For 12 crystals of two elements, elastic constant C33, maximum zone-centre phonon frequency without LO shift and volume per atom were computed with SevenNet-0, using SevenNet, and are collected below. The column for mean atomic mass is fixed by each formula and was not calculated.

| crystal | structure | mean atomic mass (u) | C33 (GPa) | max. phonon at Γ, no LO shift (cm⁻¹) | volume per atom (Å³) |
|---|---|---|---|---|---|
| Pd2Si | P6_3/mmc | 80.3 | 232.56 | 263.6 | 14.42 |
| NiMo | P4/mmm | 77.3 | 316.08 | 219.4 | 13.28 |
| CrNi4 | I4/m | 57.4 | 223.63 | 276.5 | 10.87 |
| Ta3Nb | P4/mmm | 158.9 | 223.71 | 120.1 | 18.31 |
| In2Ni | I4/mmm | 96.1 | 88.22 | 119.6 | 19.04 |
| Si9C | I-4 | 26.5 | 131.87 | 582.0 | 18.05 |
| Si3C | R3m | 24.1 | 209.45 | 682.7 | 14.47 |
| NbN | I4_1md | 53.5 | 470.57 | 546.5 | 11.08 |
| V2Co | I4/mcm | 53.6 | 305.42 | 352.3 | 12.70 |
| Mg3P2 | P-3m1 | 27.0 | 101.20 | 317.6 | 19.64 |
| TiCd2 | P6_3/mmc | 90.9 | 139.69 | 320.8 | 20.04 |
| FePd | R-3m | 81.1 | 441.98 | 239.6 | 13.81 |

Set side by side, volume per atom and elastic constant C33 mostly run against each other, a larger volume per atom going with a lower elastic constant C33. An exception is FePd against CrNi4. Its volume per atom is larger (13.81 Å³ against 10.87 Å³), yet its elastic constant C33 is higher (441.98 GPa against 223.63 GPa). Also off the trend are Ta3Nb and Si3C. The volume per atom of Ta3Nb is larger (18.31 Å³ against 14.47 Å³), while its elastic constant C33 is higher than that of Si3C (223.71 GPa against 209.45 GPa).